**Crystals that contain lithium compared by static permittivity, elastic constant C11, Debye temperature and birefringence**

Calculations with PBEsol in VASP 6.6.1 provided the static permittivity, elastic constant C11, Debye temperature and birefringence of 11 crystals that contain lithium, which are summarized in the table below.

```
crystal	structure	static relative permittivity	C11 (GPa)	elastic Debye temperature (K)	birefringence, extraordinary less ordinary index
LiTaNbAgO6	R3	53.8	200	416	-0.044
BaLi2Ta2O7	I4/mmm	49.4	353	484	-0.126
LiInO2	R-3m	27.0	240	425	-0.179
LiGaO2	R-3m	16.0	334	638	-0.157
LiNbCl6	R-3	15.8	25	224	0.045
LiH	rock salt	14.0	92	1198	0.000
CsLiS	P4/nmm	9.3	47	225	-0.061
CsLiSe	P4/nmm	9.1	41	188	-0.076
LiGaSe2	I-42d	8.7	54	235	0.097
LiAlTe2	I-42d	8.4	41	188	0.066
LiSbF6	Fm-3m	5.0	61	297	0.000
```

There is a general tendency for the elastic constant C11 to be higher in crystals whose Debye temperature is higher. Not every pair follows the rule. For LiH the Debye temperature is 1198 K and for BaLi2Ta2O7 it is 484 K, yet the elastic constant C11 of LiH (92 GPa) is lower than that of BaLi2Ta2O7 (353 GPa).